For each of 10 crystals of space group C2 that contain germanium, we calculated the density of states near the Fermi level and mean nearest-neighbour distance with PBEsol, using VASP.

| crystal | DOS within 0.2 eV of the Fermi level (states/eV per atom) | mean nearest-neighbour distance (Å) |
|---|---|---|
| ZrNbSi2Ge2 | 0.251 | 2.630 |
| HfWSi2Ge2 | 0.334 | 2.576 |
| Ta3Si5Ge | 0.344 | 2.565 |
| HfTiSi3Ge | 0.346 | 2.597 |
| TiVSi2Ge2 | 0.353 | 2.529 |
| Ti2Si3Ge | 0.365 | 2.547 |
| Ta3SiGe5 | 0.366 | 2.624 |
| Ta2NbSi3Ge3 | 0.370 | 2.598 |
| Ta3Si2Ge4 | 0.392 | 2.611 |
| ZrNiSi2Ge2 | 0.555 | 2.615 |

ZrNbSi2Ge2 has the largest mean nearest-neighbour distance in the set, at 2.630 Å, while the smallest mean nearest-neighbour distance belongs to TiVSi2Ge2, at 2.529 Å. The density of states near the Fermi level and the mean nearest-neighbour distance appear to vary independently here.